**Crystals that contain arsenic: computed net spin moment per atom and volume per atom**

The table lists 9 crystals that contain arsenic. For each, it gives the net spin moment per atom and volume per atom. The values were calculated with PBEsol in VASP.

| crystal | structure | net moment per atom (μB) | volume per atom (Å³) |
|---|---|---|---|
| Cr2Cu2AsP | P4mm | 0.025 | 12.74 |
| BaMoAsPO8 | Cm | 0.167 | 14.58 |
| SrVNiAs2 | I-4m2 | 0.203 | 18.97 |
| AlFeAs2S6 | R3m | 0.258 | 20.78 |
| NiAsO3 | R3c | 0.347 | 10.35 |
| Cr6As5P | R32 | 1.056 | 14.87 |
| BaEuCoAgAs2 | Pmm2 | 1.232 | 23.32 |
| Eu2Sc2As2C | P-6m2 | 1.989 | 23.12 |
| GdAs | NiAs type | 3.500 | 25.42 |

The largest volume per atom belonged to GdAs. It came to 25.42 Å³. The smallest belonged to NiAsO3, at 10.35 Å³. We saw a tendency in the table. Where the volume per atom was larger, the net spin moment per atom was mostly larger too. Compare BaMoAsPO8 with NiAsO3. The volume per atom of BaMoAsPO8 was 14.58 Å³, that of NiAsO3 was 10.35 Å³. The net spin moment per atom came to 0.167 μB and 0.347 μB. So the net spin moment per atom of BaMoAsPO8 was smaller, against the tendency.